A table of mean nearest-neighbour distance, formation energy, density and band gap for crystals of space group C2 that contain sulfur

We look at 11 crystals of space group C2 that contain sulfur in this table. The columns hold the mean nearest-neighbour distance, formation energy, density and band gap. Every value was calculated with CP2K using LDA.

```
crystal        mean nearest-neighbour distance (Å)  formation energy (eV/atom)  density (g/cm³)  band gap (eV)
Sn4Pb6Te6Se3S                                3.006                     -0.3657             7.83           0.00
Sn2Pb3Te3SeS                                 2.980                     -0.3695             7.76           0.00
Sn4Pb6Te6SeS3                                2.967                     -0.3733             7.68           0.00
SnPbSeS                                      2.825                     -0.4898             7.16           0.00
GaAg2BSe2S2                                  2.144                     -0.3685             5.57           1.10
Cd2SeS                                       2.540                     -0.5963             5.38           0.59
Al2Ag2Se3S                                   2.355                     -0.6622             4.98           1.29
Al2Ag2SeS3                                   2.320                     -0.8039             4.42           1.59
MgZn3Se2S2                                   2.351                     -0.9185             4.35           1.79
Mg3ZnSe2S2                                   2.396                     -1.1623             3.24           2.32
BPS2O2                                       1.638                     -1.3572             2.66           2.34
```

A rough rule holds in this set. A larger mean nearest-neighbour distance tends to come with a smaller band gap. Treat it as a tendency only. Not every pair follows the trend. For Mg3ZnSe2S2 the mean nearest-neighbour distance is 2.396 Å and the band gap is 2.32 eV. For GaAg2BSe2S2 they are 2.144 Å and 1.10 eV. So Mg3ZnSe2S2 has the larger mean nearest-neighbour distance, but its band gap is larger. In this set, Sn4Pb6Te6Se3S has the largest mean nearest-neighbour distance: 3.006 Å. BPS2O2 lies at the other end, with 1.638 Å. Keep in mind that LDA tends to give band gaps smaller than measured values.